Work function, mean nearest-neighbour distance and surface energy in films that contain zirconium

The table below lists the work function, mean nearest-neighbour distance and surface energy of 9 films that contain zirconium, all calculated with PBE in VASP.

| crystal | crystal structure | film | work function (eV) | mean nearest-neighbour distance (Å) | surface energy (J/m²) |
|---|---|---|---|---|---|
| ZrCuSiAs(100) | P4/nmm | 3.7 Å | 4.7 | 2.49 | 1.380 |
| ZrTa2C3(001) | Immm | 9.6 Å | 4.3 | 2.22 | 3.655 |
| ZrNbSi2(11-20) | R-3m | 5.6 Å | 4.2 | 2.54 | 1.863 |
| Zr2Rh2BiSb(11-20) | R3m | 6.8 Å | 3.9 | 2.69 | 1.444 |
| ZrNbN2(11-20) | P-6m2 | 4.6 Å | 3.7 | 2.05 | 2.285 |
| ZrTe(11-20) | WC type | 15.2 Å | 3.6 | 2.91 | 1.043 |
| ZrNbZn2(010) | Amm2 | 4.7 Å | 3.5 | 2.61 | 1.470 |
| Zr2Zn(101) | I4/mmm | 15.8 Å | 3.4 | 2.92 | 1.664 |
| ZrHfN(010) | Cmmm | 11.5 Å | 3.3 | 2.23 | 2.103 |

- The highest surface energy belongs to ZrTa2C3(001) (3.655 J/m²), while ZrTe(11-20) has the lowest (1.043 J/m²).
- The surface energy and the mean nearest-neighbour distance are broadly linked in an inverse way, in that crystals with a higher surface energy mostly show a smaller mean nearest-neighbour distance.
- One exception is Zr2Zn(101). Its surface energy of 1.664 J/m² is higher than the 1.380 J/m² of ZrCuSiAs(100), but its mean nearest-neighbour distance, at 2.92 Å, is larger than that of ZrCuSiAs(100), at 2.49 Å.